Calculations with PBEsol in GPAW 26.7.0 provided the band gaps for the 8 crystals of space group P4/mbm in the following table. All calculations use structures relaxed beforehand with r2SCAN. The column of mean atomic mass derives from the chemical formula rather than from the calculations.

| crystal | mean atomic mass (u) | band gap (eV) |
|---|---|---|
| Sr2ZrSnO6 | 48.12 | 2.77 |
| Cs3PtF5 | 76.53 | 2.69 |
| Cs3PdF5 | 66.68 | 2.21 |
| Cs3CuF5 | 61.92 | 1.29 |
| Cs3NiF5 | 61.38 | 1.21 |
| Hf3Si2 | 118.33 | 0.00 |
| Zr2TaGe2 | 101.73 | 0.00 |
| Zr2WSi2 | 84.49 | 0.00 |

- Across the table, band gap and mean atomic mass tend to move in opposite directions: where the band gap is larger, the mean atomic mass is mostly lower.
- Compared with Cs3NiF5, Cs3PtF5 has the larger band gap (2.69 eV against 1.21 eV), but its mean atomic mass, 76.53 u, is higher than the 61.38 u of Cs3NiF5.
- The 4 crystals that contain fluorine have a mean band gap of 1.85 eV, while the others average 0.69 eV.
- Replacing one element by the next heavier member of its group raises the band gap each time: Cs3NiF5 1.21 eV, Cs3PdF5 2.21 eV, Cs3PtF5 2.69 eV.